Here we look at 9 crystals of space group R3m. Their band gaps were calculated in VASP with r2SCAN+rVV10, and the table below shows the results. The crystal structures used here had been relaxed beforehand with r2SCAN. The mean atomic mass is included for comparison. It follows from the formula rather than from any calculation.

```
crystal     mean atomic mass (u)  band gap (eV)
Mg4PbTe4Se                  89.4            1.6
Al2GaIn2P5                  50.8            1.5
Al4InSb5                    83.2            1.1
YSc3InN5                    40.9            0.9
AlGa4P4N                    44.4            0.6
Al4In3As6N                  65.4            0.0
Co3NiRu                     67.3            0.0
Ga2AsN                      57.1            0.0
LaY                        113.9            0.0
```

A plot of the band gap against the mean atomic mass would show the points scattered without a clear trend.